This table holds calculated mean nearest-neighbour distance and minimum optical phonon frequency for 6 crystals that contain tantalum. The method was PBE, and the program was GPAW 26.7.0.

| crystal | structure | mean nearest-neighbour distance (Å) | min. optical phonon at Γ (cm⁻¹) |
|---|---|---|---|
| TaAl3 | I4/mmm | 2.730 | 156 |
| TaBe2 | cubic Laves | 2.441 | 172 |
| TaS4 | P4/mcc | 2.292 | 125 |
| TaNbS8 | P422 | 2.277 | 141 |
| TaNbN2 | P-6m2 | 2.232 | 144 |
| NaTaO3 | cubic perovskite | 2.156 | −49 |

In most cases, where the mean nearest-neighbour distance is larger, the minimum optical phonon frequency is higher. Not all pairs follow the trend. TaS4 has a larger mean nearest-neighbour distance than TaNbN2 (2.292 Å vs. 2.232 Å). Its minimum optical phonon frequency is lower, though: 125 cm⁻¹ vs. 144 cm⁻¹. The mean nearest-neighbour distance spans from 2.156 Å for NaTaO3 to 2.730 Å for TaAl3.

The minus sign on a frequency marks it as imaginary. One imaginary frequency is enough to show that the structure is unstable in this form.